### Overview of minimum direct gap and volume per atom in crystals that contain indium

The values of minimum direct gap and volume per atom shown here for 15 crystals that contain indium come from PBE+D3(BJ) calculations carried out in CP2K. The mean atomic mass was worked out from the formula of each crystal, not from the calculations.

| crystal | mean atomic mass (u) | minimum direct gap (eV) | volume per atom (Å³) |
|---|---|---|---|
| Ga2InB2N5 (I-4m2) | 34.59 | 1.563 | 9.74 |
| LiInO2 (R-3m) | 38.44 | 2.387 | 11.10 |
| Al2GaInN4 (I-42m) | 36.82 | 1.865 | 11.91 |
| In2Si2O7 (C2/m) | 36.16 | 2.677 | 12.29 |
| Ga2InB2P5 (I-4m2) | 43.08 | 0.427 | 17.27 |
| AlIn2P3 (I-4m2) | 58.26 | 1.280 | 23.76 |
| GaIn2P3 (P3m1) | 65.38 | 0.502 | 23.98 |
| InCuGeSe4 (I-4) | 80.98 | 0.496 | 25.16 |
| Al3In2SbAs4 (Cm) | 73.20 | 0.219 | 26.09 |
| InS (P6_3/mmc) | 73.44 | 0.699 | 26.35 |
| GaInSe2 (P6_3mc) | 85.62 | 0.367 | 27.20 |
| In2CdSe4 (I-4) | 93.99 | 0.878 | 28.62 |
| Cs2InAgCl6 (Fm-3m) | 70.12 | 0.896 | 29.22 |
| InSe (P6_3/mmc) | 96.90 | 0.343 | 29.78 |
| KInSe2 (I-42d) | 77.97 | 1.272 | 31.77 |

KInSe2 has the largest volume per atom in the table, at 31.77 Å³, while Ga2InB2N5 has the smallest volume per atom, at 9.74 Å³. Crystals with a higher mean atomic mass mostly show a larger volume per atom as well, with some exceptions. This does not hold for InCuGeSe4 and Cs2InAgCl6. The mean atomic mass of InCuGeSe4 is higher (80.98 u against 70.12 u), but its volume per atom of 25.16 Å³ is smaller than the 29.22 Å³ of Cs2InAgCl6. Averaged over the 5 entries that contain selenium, the volume per atom comes to 28.51 Å³, against 19.17 Å³ for the remaining crystals.